We calculated the band gap and lattice parameter a of 6 crystals of space group R3 with HISS, using the unnamed code, and the results are listed below.

```
crystal	band gap (eV)	a (Å)
Nb3V3CoRh	0.00	6.87
TiZn2GeO6	5.24	5.01
Zn2SiSnO6	5.46	5.02
HfZn2SiO6	6.56	5.03
KLiNb2O6	4.78	5.56
YAl3O6	8.13	5.00
```

Among these crystals, Nb3V3CoRh has the largest lattice parameter a (6.87 Å) and YAl3O6 the smallest (5.00 Å). On the whole, a larger band gap goes with a smaller lattice parameter a in this table. Expect some exceptions. An example that breaks the pattern: HfZn2SiO6 (band gap 6.56 eV, lattice parameter a 5.03 Å) and TiZn2GeO6 (band gap 5.24 eV, lattice parameter a 5.01 Å). Although the band gap of HfZn2SiO6 is larger, its lattice parameter a is larger.